For 12 films with (110) faces, the band gap, electron affinity and surface energy were calculated with LDA, using GPAW, and the results are collected in the following table.

| crystal | crystal structure | film | band gap (eV) | electron affinity (eV) | surface energy (J/m²) |
|---|---|---|---|---|---|
| AlAs(110) | zinc blende | 6.0 Å | 0.26 | 5.3 | 0.956 |
| AlSb(110) | zinc blende | 10.8 Å | 0.48 | 4.6 | 0.715 |
| CdO(110) | zinc blende | 14.2 Å | 0.26 | 5.8 | 0.964 |
| SiO2(110) | I-4 | 18.5 Å | 3.83 | 4.2 | 1.838 |
| RbBr(110) | CsCl type | 11.2 Å | 3.68 | 1.8 | 0.235 |
| BaS(110) | rock salt | 17.8 Å | 1.51 | 2.5 | 0.802 |
| RbKCl2(110) | P4/mmm | 9.4 Å | 4.82 | 1.5 | 0.166 |
| Si2N2O(110) | Cmc2_1 | 9.3 Å | 3.64 | 3.3 | 2.080 |
| InSb(110) | zinc blende | 13.7 Å | 0.49 | 4.2 | 0.529 |
| ZnSe(110) | zinc blende | 9.8 Å | 1.77 | 4.0 | 0.535 |
| AlP(110) | zinc blende | 5.8 Å | 0.34 | 5.4 | 1.152 |
| SrF2(110) | fluorite | 8.0 Å | 5.76 | 1.1 | 0.703 |

The electron affinity ranges from 1.1 eV for SrF2(110) to 5.8 eV for CdO(110). On the whole, a larger electron affinity is accompanied by a smaller band gap, though some exceptions occur.

The trend does not hold for SiO2(110) and BaS(110): although SiO2(110) has the larger electron affinity of the two (4.2 eV against 2.5 eV), its band gap of 3.83 eV is larger than the 1.51 eV of BaS(110). For the 3 crystals that contain aluminium, the electron affinity averages 5.1 eV. The remaining crystals average 3.2 eV.